Calculated formation energy, density of states near the Fermi level and volume per atom of crystals that contain silicon

Here we summarize SCAN+rVV10 calculations in VASP of the formation energy, density of states near the Fermi level and volume per atom for 18 crystals that contain silicon.

```
crystal    structure  formation energy (eV/atom)  DOS within 0.2 eV of the Fermi level (states/eV per atom)  volume per atom (Å³)
Si3Ge3PbC       P3m1                        0.33                                                      0.075                  20.3
Si3Ge3SnC       P3m1                        0.23                                                      0.036                  19.7
TaSi3Ge3C       P3m1                        0.21                                                      0.260                  18.4
SiSnP2         I-42d                        0.07                                                      0.113                  21.5
Cu2Si          P-62m                        0.00                                                      0.207                  11.8
SiPbP2         I-42d                       −0.02                                                      0.016                  22.3
ZrSi3Ge3C       P3m1                       −0.03                                                      0.057                  19.6
WMoSi4        P4/mmm                       −0.38                                                      0.067                  13.3
TiMoSi4       P4/mmm                       −0.42                                                      0.314                  13.6
CoSi2       fluorite                       −0.43                                                      0.321                  12.4
NbMoSi4       P4/mmm                       −0.45                                                      0.230                  13.9
Ti2WSi6         C222                       −0.47                                                      0.258                  13.6
Ti2TaSi6        C222                       −0.51                                                      0.280                  14.0
Pd2Si          P-62m                       −0.77                                                      0.186                  13.8
TiCoSi         P-62m                       −0.78                                                      0.633                  12.6
TiNiSi         P-62m                       −0.85                                                      0.569                  12.8
TiPdSi         P-62m                       −0.91                                                      0.507                  14.5
TiIrSi         P-62m                       −1.11                                                      0.560                  14.1
```

The formation energy is highest for Si3Ge3PbC, with 0.33 eV/atom, and lowest for TiIrSi, with −1.11 eV/atom. On the whole, a higher formation energy goes with a lower density of states near the Fermi level, but not in every case. Compare TaSi3Ge3C and WMoSi4. The formation energy is higher for TaSi3Ge3C (0.21 eV/atom against −0.38 eV/atom), but the density of states near the Fermi level of TaSi3Ge3C is higher (0.260 states/eV per atom against 0.067 states/eV per atom), contrary to the trend. For Pd2Si and TiCoSi, the formation energy hardly differs (−0.77 eV/atom against −0.78 eV/atom), whereas the density of states near the Fermi level does (0.186 states/eV per atom against 0.633 states/eV per atom). The mean formation energy is 0.18 eV/atom for the 4 crystals that contain germanium and −0.50 eV/atom for all others.